The elastic constant C33 and formation energy given here for 10 crystals of space group P-3m1 that contain platinum are calculated values, obtained with PBE in the unnamed code.

```
crystal     C33 (GPa)  formation energy (eV/atom)
Cs4PtRuF12      18.66                       -2.27
Cs4PtRhF12      17.96                       -2.21
AuPtSn2        159.44                       -0.36
CuPtSn2        167.16                       -0.32
PdPtSn2        202.86                       -0.54
Cs4PtIrF12      18.33                       -2.19
NiPtSn2        220.85                       -0.43
NiCu3Pt2       292.59                       -0.07
Fe2Ni9Pt       364.85                       -0.07
AgPtSn2        121.68                       -0.29
```

The elastic constant C33 ranges from 17.96 GPa for Cs4PtRhF12 to 364.85 GPa for Fe2Ni9Pt. A higher elastic constant C33 is in general accompanied by a higher formation energy. An exception is formed by PdPtSn2 and AgPtSn2: PdPtSn2 has the higher elastic constant C33 (202.86 GPa against 121.68 GPa), yet its formation energy is lower (-0.54 eV/atom against -0.29 eV/atom). The 3 crystals that contain fluorine have a mean elastic constant C33 of 18.32 GPa, against 218.49 GPa for the remaining ones.